Summary of computed Young's modulus, elastic constant C12, elastic constant C44 and elastic constant C11 for crystals of three elements

Listed below are the Young's modulus, elastic constant C12, elastic constant C44 and elastic constant C11 of 8 crystals of three elements, each computed at the RPBE level with VASP.

```
crystal            Young's modulus (GPa)  C12 (GPa)  C44 (GPa)  C11 (GPa)
Zn2TeSe (P3m1)                        57         30       19.1       74.3
Ga3AlAs4 (P-43m)                      96         39       49.1       95.1
Ga3BAs4 (P-43m)                      116         43       58.3      115.1
Al3As2P (I-4m2)                      105         25       53.4      132.5
NaLaO2 (I4_1/amd)                     88         82       36.8      135.3
Sc2TeO2 (I4/mmm)                      98         53       15.0      195.2
Ti4C3N (Pm-3m)                       446        120      182.4      503.4
Nb4C3N (Pm-3m)                       446        127      146.4      613.4
```

On the whole, the elastic constant C44 and the Young's modulus rose together: crystals whose elastic constant C44 was higher mostly also had a higher Young's modulus. For NaLaO2 and Sc2TeO2, the relation was reversed: NaLaO2 had the higher elastic constant C44 (36.8 GPa, compared with 15.0 GPa), yet its Young's modulus (88 GPa) was lower than that of Sc2TeO2 (98 GPa).